Calculated volume per atom, formation energy and band gap: crystals that contain lead

Calculations with PBE in Quantum ESPRESSO 7.5 gave volume per atom, formation energy and band gap for 11 crystals that contain lead. The table collects the results.

| crystal | volume per atom (Å³) | formation energy (eV/atom) | band gap (eV) |
|---|---|---|---|
| BaFe2PbO6 (P4/mmm) | 12.115 | -1.52 | 0.0 |
| HfTiPb2O6 (Fm-3m) | 13.403 | -2.41 | 2.5 |
| ZrTi2Pb3O9 (Cmm2) | 14.274 | -2.38 | 2.2 |
| BaZr2PbO6 (P4/mmm) | 14.910 | -2.86 | 3.3 |
| TaPb2BiO6 (P4/mmm) | 15.710 | -1.49 | 0.0 |
| Na2PbPN (P4/mmm) | 19.865 | 0.32 | 0.0 |
| CdSn2Pb3S6 (Pm) | 25.567 | -0.49 | 0.2 |
| Si3Pb4C (P3m1) | 27.952 | 0.76 | 0.0 |
| Cd3PbTe2Se2 (Pm) | 35.277 | -0.47 | 1.0 |
| Sr2Pb3 (P4/mbm) | 35.719 | -0.46 | 0.0 |
| CsTl3Pb4Br12 (Pm) | 38.163 | -1.11 | 2.7 |

Of the crystals in the table, Si3Pb4C has the highest formation energy, at 0.76 eV/atom. The lowest formation energy belongs to BaZr2PbO6, at -2.86 eV/atom. Crystals with a higher formation energy mostly have a larger volume per atom as well. The rule has exceptions.

The tendency fails for Na2PbPN and CsTl3Pb4Br12. The formation energy is 0.32 eV/atom for Na2PbPN and -1.11 eV/atom for CsTl3Pb4Br12. The volume per atom is 19.865 Å³ for Na2PbPN and 38.163 Å³ for CsTl3Pb4Br12, so that of Na2PbPN is smaller. Split the table by whether the crystals contain oxygen. The 5 that do have a mean formation energy of -2.13 eV/atom. The others have a mean of -0.24 eV/atom.